### Calculated longitudinal speed of sound, volume per atom, elastic constant C33 and elastic constant C12 of crystals that contain silicon

Below are 10 crystals that contain silicon with their longitudinal speed of sound, volume per atom, elastic constant C33 and elastic constant C12, each calculated in MACE 0.3.16 using MACE-MPA-0.

```
crystal,structure,longitudinal speed of sound (km/s),volume per atom (Å³),C33 (GPa),C12 (GPa)
SiPb3,R3m,2.37,35.79,45.28,28.82
SiSe2,P3_221,3.37,26.33,79.99,16.36
ZnBeSi2As4,I-42m,5.41,20.78,111.04,58.85
Be2SiSnP4,I-4,6.54,18.34,118.78,56.52
ZrVSiN,R3m,5.57,13.63,149.87,88.61
Co3Ni2Si10,I4/mmm,7.60,13.10,242.41,108.09
Fe2Co6NiSi3,I4/mmm,6.55,10.96,266.51,96.84
ScIrSi3,I4mm,5.35,16.24,278.94,101.19
AlIr2Si2,P-3m1,5.44,15.10,283.17,143.96
YTaSiGeO8,I-4m2,6.86,11.91,454.62,65.59
```

The highest longitudinal speed of sound belongs to Co3Ni2Si10 (7.60 km/s), the lowest to SiPb3 (2.37 km/s). Sorting by volume per atom roughly reverses the order by longitudinal speed of sound: the larger the volume per atom, the lower the longitudinal speed of sound, on the whole. Exceptions exist, among them Be2SiSnP4 and AlIr2Si2. The volume per atom of Be2SiSnP4 is larger (18.34 Å³ versus 15.10 Å³), while its longitudinal speed of sound is higher (6.54 km/s versus 5.44 km/s).